Using VASP 6.6.1 at the rSCAN level, we obtained the density of states near the Fermi level and Fermi velocity of 13 crystals of three elements, as listed below. For the geometries, we relied on an earlier relaxation with PBEsol. Mean atomic masses were taken from the formulas and are not results of the calculations.

```json
[
  {"crystal": "PrCdHg2 (Heusler)", "mean atomic mass (u)": 163.62, "DOS within 0.2 eV of the Fermi level (states/eV per atom)": 1.970, "mean Fermi velocity (×10⁵ m/s)": 1.6},
  {"crystal": "FePd2Ir (Heusler)", "mean atomic mass (u)": 115.23, "DOS within 0.2 eV of the Fermi level (states/eV per atom)": 1.252, "mean Fermi velocity (×10⁵ m/s)": 2.7},
  {"crystal": "CoCu2Sn (Heusler)", "mean atomic mass (u)": 76.18, "DOS within 0.2 eV of the Fermi level (states/eV per atom)": 0.869, "mean Fermi velocity (×10⁵ m/s)": 3.3},
  {"crystal": "NbGaNi2 (P4/mmm)", "mean atomic mass (u)": 70.00, "DOS within 0.2 eV of the Fermi level (states/eV per atom)": 0.648, "mean Fermi velocity (×10⁵ m/s)": 4.7},
  {"crystal": "NiPdSi (half-Heusler)", "mean atomic mass (u)": 64.40, "DOS within 0.2 eV of the Fermi level (states/eV per atom)": 0.558, "mean Fermi velocity (×10⁵ m/s)": 7.2},
  {"crystal": "HfTiSi2 (Pmmm)", "mean atomic mass (u)": 70.63, "DOS within 0.2 eV of the Fermi level (states/eV per atom)": 0.451, "mean Fermi velocity (×10⁵ m/s)": 4.8},
  {"crystal": "InAu2Pd (P4/mmm)", "mean atomic mass (u)": 153.79, "DOS within 0.2 eV of the Fermi level (states/eV per atom)": 0.390, "mean Fermi velocity (×10⁵ m/s)": 7.7},
  {"crystal": "CuAgN (P-6m2)", "mean atomic mass (u)": 61.81, "DOS within 0.2 eV of the Fermi level (states/eV per atom)": 0.378, "mean Fermi velocity (×10⁵ m/s)": 5.5},
  {"crystal": "Al2NiRu (P4/mmm)", "mean atomic mass (u)": 53.43, "DOS within 0.2 eV of the Fermi level (states/eV per atom)": 0.329, "mean Fermi velocity (×10⁵ m/s)": 5.6},
  {"crystal": "ZnCd2Pt (P4/mmm)", "mean atomic mass (u)": 121.32, "DOS within 0.2 eV of the Fermi level (states/eV per atom)": 0.323, "mean Fermi velocity (×10⁵ m/s)": 10.3},
  {"crystal": "CuScO2 (P4/mmm)", "mean atomic mass (u)": 35.12, "DOS within 0.2 eV of the Fermi level (states/eV per atom)": 0.287, "mean Fermi velocity (×10⁵ m/s)": 5.3},
  {"crystal": "Li2AuGe (F-43m)", "mean atomic mass (u)": 70.87, "DOS within 0.2 eV of the Fermi level (states/eV per atom)": 0.247, "mean Fermi velocity (×10⁵ m/s)": 10.1},
  {"crystal": "Al2CoIr (P4/mmm)", "mean atomic mass (u)": 76.28, "DOS within 0.2 eV of the Fermi level (states/eV per atom)": 0.201, "mean Fermi velocity (×10⁵ m/s)": 6.6}
]
```

Of all entries, PrCdHg2 has the highest density of states near the Fermi level (1.970 states/eV per atom) and Al2CoIr the lowest (0.201 states/eV per atom). Across the table, density of states near the Fermi level and Fermi velocity broadly move in opposite directions.

For NiPdSi and CuScO2, the trend does not hold: the density of states near the Fermi level is 0.558 states/eV per atom for NiPdSi and 0.287 states/eV per atom for CuScO2, whereas the Fermi velocity is 7.2 ×10⁵ m/s and 5.3 ×10⁵ m/s, respectively, so the Fermi velocity of NiPdSi is higher. In ZnCd2Pt and Al2CoIr we find one more exception: ZnCd2Pt has the higher density of states near the Fermi level (0.323 states/eV per atom vs. 0.201 states/eV per atom), while its Fermi velocity is higher (10.3 ×10⁵ m/s vs. 6.6 ×10⁵ m/s). The density of states near the Fermi level hardly distinguishes Al2NiRu (0.329 states/eV per atom) from ZnCd2Pt (0.323 states/eV per atom), but the Fermi velocity does, at 5.6 ×10⁵ m/s and 10.3 ×10⁵ m/s.